Here are 8 crystals of the WC type with their density, mean nearest-neighbour distance and lattice parameter c. Every value comes from an r2SCAN+SOC calculation in the unnamed plane-wave code.

```json
[
  {"crystal": "NbP", "density (g/cm³)": 6.421, "mean nearest-neighbour distance (Å)": 2.54, "c (Å)": 3.33},
  {"crystal": "MoP", "density (g/cm³)": 7.309, "mean nearest-neighbour distance (Å)": 2.45, "c (Å)": 3.18},
  {"crystal": "ZrTe", "density (g/cm³)": 7.488, "mean nearest-neighbour distance (Å)": 2.93, "c (Å)": 3.87},
  {"crystal": "TaP", "density (g/cm³)": 11.161, "mean nearest-neighbour distance (Å)": 2.53, "c (Å)": 3.32},
  {"crystal": "RuMo", "density (g/cm³)": 11.260, "mean nearest-neighbour distance (Å)": 2.73, "c (Å)": 4.43},
  {"crystal": "WP", "density (g/cm³)": 12.345, "mean nearest-neighbour distance (Å)": 2.46, "c (Å)": 3.19},
  {"crystal": "TaN", "density (g/cm³)": 15.049, "mean nearest-neighbour distance (Å)": 2.22, "c (Å)": 2.88},
  {"crystal": "WN", "density (g/cm³)": 16.133, "mean nearest-neighbour distance (Å)": 2.19, "c (Å)": 2.90}
]
```

A larger lattice parameter c usually comes with a larger mean nearest-neighbour distance here, with some exceptions. The trend fails for RuMo and ZrTe. RuMo leads in lattice parameter c, 4.43 Å to 3.87 Å, and yet its mean nearest-neighbour distance of 2.73 Å is smaller than the 2.93 Å of ZrTe. RuMo has the largest lattice parameter c in the table, 4.43 Å, while TaN has the smallest, 2.88 Å.